# Results for crystals that contain cobalt: density of states near the Fermi level and maximum atomic spin moment

Listed below are 12 crystals that contain cobalt together with their density of states near the Fermi level and maximum atomic spin moment. These quantities were computed with PBEsol, and the calculations were run in Quantum ESPRESSO 7.5. The calculations rest on crystal structures obtained beforehand by relaxation with PBE. The column for mean atomic mass is derived from the composition of each crystal rather than from the calculations.

| crystal | structure | DOS within 0.2 eV of the Fermi level (states/eV per atom) | mean atomic mass (u) | max. spin moment of an atom (μB) |
|---|---|---|---|---|
| TaCo4W | F-43m | 1.6 | 100.1 | 0.329 |
| K2CoAgF6 | Fm-3m | 1.0 | 35.9 | 2.723 |
| La2AlCo2As | P4mm | 0.7 | 82.9 | 0.584 |
| AlCo | P2/m | 0.7 | 43.0 | 0.796 |
| CoAgO2 | P4/mmm | 1.0 | 49.7 | 2.562 |
| Fe3Co5 | Pmm2 | 0.9 | 57.8 | 2.757 |
| Fe2Co2Ni3 | I4mm | 1.0 | 57.9 | 2.603 |
| Al2CoNi | P4/mmm | 0.5 | 42.9 | 0.458 |
| NbAlCoNi | P4mm | 0.7 | 59.4 | 0.000 |
| Fe2Co3Ag3 | P4mm | 0.8 | 76.5 | 2.947 |
| VFeCoGe | F-43m | 0.5 | 59.6 | 1.101 |
| Al5Co3Ir2 | P-6m2 | 1.1 | 69.6 | 1.083 |

The largest maximum atomic spin moment in the table belongs to Fe2Co3Ag3, with 2.947 μB. The smallest maximum atomic spin moment is that of NbAlCoNi, with 0.000 μB. The values given here reveal no systematic dependence of the maximum atomic spin moment on the density of states near the Fermi level.